# Calculated elastic constant C13, elastic constant C11 and bulk modulus for crystals that contain palladium

We calculated the elastic constant C13, elastic constant C11 and bulk modulus of 8 crystals that contain palladium with PET-MAD-S 1.6, using UPET. The results are listed below.

```json
[
  {"crystal": "NbPd", "structure": "P4/nmm", "C13 (GPa)": 135.39, "C11 (GPa)": 207.2, "bulk modulus (GPa)": 178.17},
  {"crystal": "PdIrGe", "structure": "P4/nmm", "C13 (GPa)": 149.95, "C11 (GPa)": 222.4, "bulk modulus (GPa)": 169.06},
  {"crystal": "Pd6SiGe2", "structure": "P-6", "C13 (GPa)": 144.20, "C11 (GPa)": 207.5, "bulk modulus (GPa)": 156.32},
  {"crystal": "Al3GaPd4", "structure": "R3", "C13 (GPa)": 98.36, "C11 (GPa)": 222.4, "bulk modulus (GPa)": 140.36},
  {"crystal": "La2CdPd4Pb", "structure": "P-3m1", "C13 (GPa)": 60.47, "C11 (GPa)": 120.6, "bulk modulus (GPa)": 80.76},
  {"crystal": "AuPdSnBi", "structure": "P3m1", "C13 (GPa)": 65.74, "C11 (GPa)": 88.0, "bulk modulus (GPa)": 76.87},
  {"crystal": "BaPd2GeP", "structure": "P4mm", "C13 (GPa)": 51.52, "C11 (GPa)": 145.7, "bulk modulus (GPa)": 71.94},
  {"crystal": "K4PdPt", "structure": "R-3m", "C13 (GPa)": 12.54, "C11 (GPa)": 26.3, "bulk modulus (GPa)": 16.73}
]
```

NbPd has the highest bulk modulus in the table, 178.17 GPa, and K4PdPt has the lowest bulk modulus, 16.73 GPa. Compared pair by pair, the crystal whose elastic constant C13 is higher usually has the higher bulk modulus too. PdIrGe and NbPd run counter to this tendency. The elastic constant C13 of PdIrGe (149.95 GPa) exceeds that of NbPd (135.39 GPa), whereas the bulk modulus of PdIrGe (169.06 GPa) is lower than that of NbPd (178.17 GPa).